Calculated mean nearest-neighbour distance, formation energy and Fermi velocity of crystals of space group Cmmm

I calculated mean nearest-neighbour distance, formation energy and Fermi velocity for 9 crystals of space group Cmmm with AM05, using VASP. The results are collected in the table below.

```
crystal  mean nearest-neighbour distance (Å)  formation energy (eV/atom)  mean Fermi velocity (×10⁵ m/s)
AlCo2Mo                               2.5294                      −0.174                           2.742
NiCu                                  2.4162                       0.061                           3.049
TiCo2Mo                               2.5716                      −0.134                           3.363
TaCo2Mo                               2.6202                      −0.056                           3.943
NbCo2Mo                               2.6186                      −0.036                           4.032
TiMo3                                 2.6859                      −0.068                           4.547
Co2WMo                                2.6015                       0.004                           4.799
TaMo3                                 2.7001                      −0.072                           7.166
NbMo3                                 2.6992                      −0.061                           7.181
```

The Fermi velocity and the mean nearest-neighbour distance tend to rise together: a higher Fermi velocity usually comes with a larger mean nearest-neighbour distance. Co2WMo and TaCo2Mo are an exception. Co2WMo has the higher Fermi velocity (4.799 ×10⁵ m/s against 3.943 ×10⁵ m/s). Yet its mean nearest-neighbour distance is smaller, at 2.6015 Å against 2.6202 Å. Of all the crystals, TaMo3 has the largest mean nearest-neighbour distance, at 2.7001 Å, and NiCu has the smallest, at 2.4162 Å.